The table below lists the formation energy, maximum atomic spin moment, volume per atom and density of 14 crystals of space group Pmm2, calculated with PBEsol in VASP.

| crystal | formation energy (eV/atom) | max. spin moment of an atom (μB) | volume per atom (Å³) | density (g/cm³) |
|---|---|---|---|---|
| MnFe3CoNi3 | 0.072 | 2.94 | 10.968 | 8.66 |
| Fe2Ni5Pt | −0.109 | 2.92 | 11.282 | 11.04 |
| MnCo2Ni4Ru | 0.065 | 2.86 | 10.888 | 9.70 |
| VCoPb2O6 | −1.533 | 2.79 | 13.227 | 7.79 |
| FeCoNi2 | −0.056 | 2.74 | 10.569 | 9.12 |
| Co11Rh | 0.024 | 1.67 | 10.681 | 9.73 |
| MgTiPBr | −0.491 | 1.34 | 25.042 | 3.03 |
| Ti2TaVO8 | −2.814 | 1.30 | 17.117 | 3.68 |
| CoRu | 0.137 | 0.90 | 11.764 | 11.29 |
| VAuSeO | −0.676 | 0.71 | 16.305 | 8.73 |
| InNi3Pd3Sn | 0.108 | 0.68 | 15.355 | 9.85 |
| Al6Co2NiCuPt2 | −0.672 | 0.60 | 12.697 | 8.63 |
| Co6Si5Ge | −0.453 | 0.41 | 11.127 | 7.05 |
| Ti2NbCo8W | −0.220 | 0.30 | 11.800 | 9.90 |

At the top of the range for formation energy was CoRu with 0.137 eV/atom. At the bottom was Ti2TaVO8 with −2.814 eV/atom. As a tendency, a higher formation energy went with a higher density in this table. The trend did not hold for MnFe3CoNi3 and Ti2NbCo8W: MnFe3CoNi3 had the higher formation energy (0.072 eV/atom, against −0.220 eV/atom for Ti2NbCo8W), but its density, 8.66 g/cm³, was lower than that of Ti2NbCo8W, 9.90 g/cm³.

It was not shown by these calculations that all the crystals can be made. Some of them are only on paper.